We calculated the density of states near the Fermi level and work function of 9 films that contain germanium with WC, using SIESTA 5.4.2, and collected the results in the table below. The geometries come from an earlier relaxation with PBE.

```
crystal,crystal structure,film,DOS within 0.2 eV of the Fermi level (states/eV per atom),work function (eV)
TiAgGe(10-10),–,"12 Å, Ag at the surface",0.789,3.6
ZnGeAsP(11-20),R3m,6.0 Å,0.419,5.1
Ti3CoPd2Ge3(010),Amm2,11.5 Å,0.742,3.7
CoNiSiGe(100),P2_1,4.6 Å,0.666,4.5
TiVSi3Ge(100),C2,6.3 Å,0.704,4.2
PdPtGe2(010),Pmc2_1,12.5 Å,0.495,4.7
Ni2Ge3(10-10),P-3m1,10.5 Å,0.525,4.5
VWSi2Ge2(010),Cmmm,4.0 Å,1.239,4.4
WSiGe(100),I4mm,9.9 Å,0.581,4.7
```

Looking at the work function, ZnGeAsP(11-20) comes out on top with 5.1 eV, and TiAgGe(10-10) comes last with 3.6 eV. The density of states near the Fermi level and the work function mostly move in opposite directions here. A crystal with a higher density of states near the Fermi level usually has a smaller work function. For VWSi2Ge2(010) against Ti3CoPd2Ge3(010) it works the other way: the higher density of states near the Fermi level belongs to VWSi2Ge2(010) (1.239 states/eV per atom against 0.742 states/eV per atom), but the work function of VWSi2Ge2(010) is larger (4.4 eV against 3.7 eV). If we take only the 3 crystals that contain titanium, the mean work function is 3.8 eV. For the rest it is 4.7 eV.